## Calculated defect formation energy and density of states near the Fermi level for point defects in crystals that contain copper

The 11 point defects in crystals that contain copper in the table below are compared by their defect formation energy and density of states near the Fermi level. Every entry is a calculated value, obtained with PBE as implemented in Quantum ESPRESSO 7.5.

| crystal | crystal structure | defect | defect formation energy (eV) | DOS within 0.4 eV of the Fermi level (states/eV per atom) |
|---|---|---|---|---|
| CuPt7 | Fm-3m | Pt vacancy (next to 2 Cu and 10 Pt), cell of 31 atoms | 1.23 | 1.21 |
| Al2NiCu | P4/mmm | Al-on-Ni antisite, cell of 32 atoms | 2.41 | 0.24 |
| Al3CuPt | P3m1 | Al-on-Cu antisite, cell of 30 atoms | 1.30 | 0.25 |
| Al3Cu2 | P-3m1 | C interstitial, cell of 31 atoms | 2.12 | 0.29 |
| Al2CoCu | P4/mmm | Cu-on-Co antisite, cell of 32 atoms | 0.79 | 0.40 |
| YCu4Au | F-43m | Au-on-Cu antisite, cell of 24 atoms | −0.30 | 0.49 |
| Al4CuRu | P4/mmm | Ru vacancy, cell of 23 atoms | 2.53 | 0.42 |
| Ni2Cu | CdI2 type | Cu vacancy, cell of 26 atoms | 1.31 | 1.27 |
| Mg2CuAgSb2 | R3m | Ag vacancy, cell of 23 atoms | 0.06 | 0.19 |
| Al2CuIr | Pmmm | Cu vacancy, −3% biaxial strain in the (100) plane, cell of 31 atoms | 0.33 | 0.34 |
| Li2CuS2 | P-4m2 | S interstitial, cell of 31 atoms | 0.57 | 0.50 |

The density of states near the Fermi level ranges from 0.19 states/eV per atom for the Ag vacancy in Mg2CuAgSb2 to 1.27 states/eV per atom for the Cu vacancy in Ni2Cu. The density of states near the Fermi level does not appear to follow the defect formation energy in any recognisable way here. For the 6 members of the table that contain aluminium, the mean density of states near the Fermi level comes to 0.32 states/eV per atom. The other crystals reach a mean of 0.73 states/eV per atom. The Al-on-Cu antisite in Al3CuPt and the Cu vacancy in Ni2Cu have nearly the same defect formation energy, 1.30 eV and 1.31 eV, but clearly different densities of states near the Fermi level: 0.25 states/eV per atom and 1.27 states/eV per atom.

The defects considered here are neutral, and their energies refer to atoms exchanged with the pure elements.